We report the calculated band gap, volume per atom, effective electron mass and density of 11 crystals of space group C2/m that contain oxygen. All values come from PBEsol runs in VASP 6.6.1.

```
crystal    band gap (eV)  volume per atom (Å³)  electron mass (mₑ)  density (g/cm³)
LaGaAu2O4           0.95                15.407                0.30            8.980
Hf2GeSnO8           1.83                10.515                0.36            8.900
La2LuAlO6           3.77                12.591                1.07            7.593
ThZr2O6             4.37                14.471                1.45            6.509
HfGa4O8             2.85                11.750                0.31            6.364
Sr4SnPbO8           2.03                15.448                0.50            6.176
In4SiO8             1.16                12.981                0.23            6.055
Sc2Sn2O7            2.80                14.391                0.47            4.608
Li2LaAlO4           2.65                12.622                0.51            4.009
Ca3V2O8             3.39                12.842                1.91            3.482
Li4MgCdO4           1.24                10.927                0.46            3.472
```

Crystals with a larger band gap tend to have a larger effective electron mass as well. HfGa4O8 departs from this trend: its band gap of 2.85 eV exceeds the 2.03 eV of Sr4SnPbO8, yet its effective electron mass of 0.31 mₑ is smaller than the 0.50 mₑ of Sr4SnPbO8.